# Calculated volume per atom and elastic constant C13 of crystals of four elements

This table collects our PET-OMAD-S results for the volume per atom and elastic constant C13 of 8 crystals of four elements. We run all calculations in UPET 0.3.1.

```
crystal      structure  volume per atom (Å³)  C13 (GPa)
Al2Ga3BN6         P3m1                10.197        101
ZrHfMo4N6         P312                10.424        202
Ta2Nb2CN          P3m1                13.467        162
TaWPC             P3m1                15.775        132
Lu4Ag2AuRu        R-3m                20.451         68
BaScAg2Sb4        P4mm                25.444         43
Ag2SnPbTe4         I-4                35.729         35
Cs3Rb2I3Br2     I4/mmm                49.299          3
```

In most cases, a larger volume per atom goes with a lower elastic constant C13. Ta2Nb2CN and Al2Ga3BN6 go against this tendency: Ta2Nb2CN has the larger volume per atom (13.467 Å³ against 10.197 Å³), yet its elastic constant C13 is higher, 162 GPa against 101 GPa. The mean elastic constant C13 comes to 155 GPa for the 3 crystals that contain nitrogen and to 56 GPa for the others.